Maximum gap near the Fermi level, maximum shift of a host atom and defect formation energy for a set of copper interstitials

We calculated the maximum gap near the Fermi level, maximum shift of a host atom and defect formation energy of 9 copper interstitials. The method was r2SCAN+rVV10, and the program was the unnamed code.

```
crystal     crystal structure                             defect  max. gap near the Fermi level (eV)  max. shift of a host atom (Å)  defect formation energy (eV)
Cs2SiF6                 Fm-3m  Cu interstitial, cell of 37 atoms                                2.06                            0.0                         3.909
Al4Ga3AsP6                R3m  Cu interstitial, cell of 57 atoms                                1.00                            0.1                         2.057
LaOF                     R-3m  Cu interstitial, cell of 25 atoms                                2.08                            0.1                         4.391
AlInP2                  P-4m2  Cu interstitial, cell of 33 atoms                                1.41                            0.1                         2.056
Pb7TeSeS5                 R3m  Cu interstitial, cell of 43 atoms                                0.65                            0.2                         1.282
Pb4TeSe3                Pm-3m  Cu interstitial, cell of 33 atoms                                0.31                            0.4                         1.160
GeBi2Te4                 R-3m  Cu interstitial, cell of 29 atoms                                0.54                            0.7                         1.086
ScNbPb2O6                Amm2  Cu interstitial, cell of 31 atoms                                1.00                            0.8                         3.074
Na2O             antifluorite  Cu interstitial, cell of 49 atoms                                2.03                            1.2                         3.683
```

The defect formation energy is highest for the Cu interstitial in LaOF (4.391 eV) and lowest for the Cu interstitial in GeBi2Te4 (1.086 eV). In most cases, a crystal with a larger maximum gap near the Fermi level also has a higher defect formation energy. This is a tendency, not a law. Compare the Cu interstitial in AlInP2 and the Cu interstitial in ScNbPb2O6: maximum gap near the Fermi level 1.41 eV and 1.00 eV, defect formation energy 2.056 eV and 3.074 eV. Here the crystal with the larger maximum gap near the Fermi level has the lower defect formation energy, against the trend. Of the crystals here, 3 contain tellurium. For them the mean defect formation energy is 1.176 eV, against 3.195 eV for the others. Each defect is neutral, and its energy is for exchange of atoms with the pure elements.